## Calculated elastic constant C12 and shear modulus across crystals of space group Fm-3m

For 11 crystals of space group Fm-3m, we calculated elastic constant C12 and shear modulus with LDA as implemented in SIESTA, and the results are collected below.

```
crystal     C12 (GPa)  shear modulus (GPa)
AlCu3          191.71                55.19
TiSnPb2O6      123.91                66.61
Ba2TiSnO6      104.21               114.20
Ba2NaBrO6       60.44                65.23
KBa2BrO6        41.68                49.64
Li3In           26.06                20.40
Cs2InAgCl6      25.16                15.66
K2InAgCl6       23.05                 7.89
Na3Bi           20.76                11.37
Cs2CdPbI6       12.76                 9.51
TiSnCl6          8.29                10.22
```

The elastic constant C12 and the shear modulus move in the same direction for most of these crystals, with a higher elastic constant C12 generally meaning a higher shear modulus. Look at AlCu3 and Ba2TiSnO6 to see that the rule is not strict: AlCu3 has a higher elastic constant C12 (191.71 GPa against 104.21 GPa), but a lower shear modulus (55.19 GPa against 114.20 GPa).

At one end of the elastic constant C12 range we find AlCu3 with 191.71 GPa, and at the other end TiSnCl6 with 8.29 GPa. Among the crystals that contain chlorine, 3 in number, the mean elastic constant C12 is 18.83 GPa. For the other crystals it is 72.69 GPa.